Calculated formation energy, mean nearest-neighbour distance and density of crystals of space group P-42_1m

For 9 crystals of space group P-42_1m, we calculated the formation energy, mean nearest-neighbour distance and density with PBE, using CP2K. The results are collected in the table below.

| crystal | formation energy (eV/atom) | mean nearest-neighbour distance (Å) | density (g/cm³) |
|---|---|---|---|
| NbMoO4 | −2.18 | 2.0052 | 6.009 |
| NbWO4 | −2.23 | 2.0013 | 8.084 |
| TaNbO4 | −2.57 | 1.9868 | 7.897 |
| HfTiO4 | −3.29 | 1.9836 | 6.919 |
| HfGeO4 | −2.47 | 1.9611 | 7.749 |
| TiGeO4 | −2.22 | 1.9312 | 4.934 |
| VInO4 | −1.79 | 1.8866 | 5.344 |
| VGaO4 | −1.96 | 1.8286 | 4.841 |
| WO3 | −2.24 | 1.7905 | 6.821 |

The formation energy and the density largely run against each other here: a higher formation energy usually comes with a lower density. Compare NbWO4 and HfTiO4. NbWO4 has the higher formation energy, −2.23 eV/atom against −3.29 eV/atom, yet the density of NbWO4, at 8.084 g/cm³, is higher than the 6.919 g/cm³ of HfTiO4. NbWO4 and TiGeO4 have almost the same formation energy (−2.23 eV/atom and −2.22 eV/atom) but a clearly different density: 8.084 g/cm³ against 4.934 g/cm³. The formation energy is highest for VInO4 (−1.79 eV/atom) and lowest for HfTiO4 (−3.29 eV/atom).

As usual for PBE, the calculated volumes are slightly larger than measured, and the densities correspondingly slightly lower.